CP2K was used with LDA for all entries. The table holds work function and density of states near the Fermi level. It covers 17 films with (110) faces. Before these calculations, the structures were relaxed. The method for that step was r2SCAN.

```
crystal         crystal structure    film  work function (eV)  DOS within 0.2 eV of the Fermi level (states/eV per atom)
VO2(110)                   rutile  12.8 Å                 5.8                                                        0.4
Al4GaCo5(110)              P4/mmm   8.0 Å                 5.0                                                        0.8
Mn2Al(110)                 I4/mmm   9.7 Å                 4.9                                                        0.9
NiSi(110)                  P4/mmm   9.2 Å                 4.9                                                        0.5
ScAl2GaP4(110)             P4/mmm  12.9 Å                 4.9                                                        0.4
CoNiSiGe(110)                Pmm2   6.7 Å                 4.8                                                        0.7
InNi(110)               CsCl type  11.0 Å                 4.8                                                        0.6
CrAl(110)                  P4/nmm  12.6 Å                 4.6                                                        0.7
Al3Cu2Ag(110)                P2/m   9.5 Å                 4.5                                                        0.2
TiFe(110)               CsCl type  16.5 Å                 4.5                                                        0.6
Ti2AlCu(110)                 Pmmm   9.2 Å                 4.5                                                        1.1
ZrAg(110)                  P4/nmm   7.3 Å                 4.4                                                        1.0
Sc5As4Se(110)                I4/m  12.1 Å                 4.0                                                        0.2
TiSiGe(110)                  F222   4.2 Å                 4.0                                                        0.6
Sc5GeTe4(110)                I4/m  12.9 Å                 3.6                                                        0.7
ZrTi2CN2(110)                I4mm   4.4 Å                 3.2                                                        0.5
KHg2(110)                    Imma   4.3 Å                 3.0                                                        0.6
```

Among these crystals, VO2(110) has the largest work function. KHg2(110) has the smallest one. In this set, the density of states near the Fermi level does not follow the work function in any clear way.